# Calculated maximum zone-centre phonon frequency without LO shift, mean nearest-neighbour distance and formation energy for crystals of four elements

Entries: 16 crystals of four elements. Columns: maximum zone-centre phonon frequency without LO shift, mean nearest-neighbour distance and formation energy, as calculated with PET-OMat-S in UPET 0.3.1.

```
crystal	max. phonon at Γ, no LO shift (cm⁻¹)	mean nearest-neighbour distance (Å)	formation energy (eV/atom)
Zr5Hf2CN6 (Cm)	588.78	2.2631	-1.717
KLaTi2Se6 (P4/mmm)	253.64	2.7031	-1.214
Na2BeSnS4 (I-4)	508.06	2.3322	-0.896
Sc2AlIn2N5 (R3m)	642.22	2.2297	-0.860
Ti5TaSi2C4 (P-3m1)	666.44	2.2218	-0.847
SnPb5Se2S4 (P1)	211.00	2.9509	-0.531
BaCaCd4Sb4 (P2/m)	142.11	3.0109	-0.485
Ti3Ga2Pd3B (Amm2)	470.10	2.4606	-0.472
ZrHfRu3N5 (Imm2)	601.48	2.1166	-0.461
Co3PdSi3Ge (Pm)	413.80	2.3189	-0.437
Al2Ga2As3P (Pm)	401.83	2.4359	-0.426
Co2NiPtSi8 (R3m)	393.09	2.3115	-0.424
Al2InAs2P (I-4m2)	390.80	2.4802	-0.416
CsVCuN2 (P-4m2)	519.74	2.2185	-0.233
VInAsN (P3m1)	531.65	2.2546	-0.199
Ge4SnTe4S (Cm)	234.63	2.7536	-0.146
```

As a rule, though not without exceptions, a crystal with a higher maximum zone-centre phonon frequency without LO shift has a smaller mean nearest-neighbour distance. Ti3Ga2Pd3B and Co2NiPtSi8 run against this: Ti3Ga2Pd3B has the higher maximum zone-centre phonon frequency without LO shift (470.10 cm⁻¹ against 393.09 cm⁻¹), yet its mean nearest-neighbour distance is larger, 2.4606 Å against 2.3115 Å. Of the entries, 5 contain nitrogen. Their maximum zone-centre phonon frequency without LO shift averages 576.77 cm⁻¹, that of the others 371.41 cm⁻¹.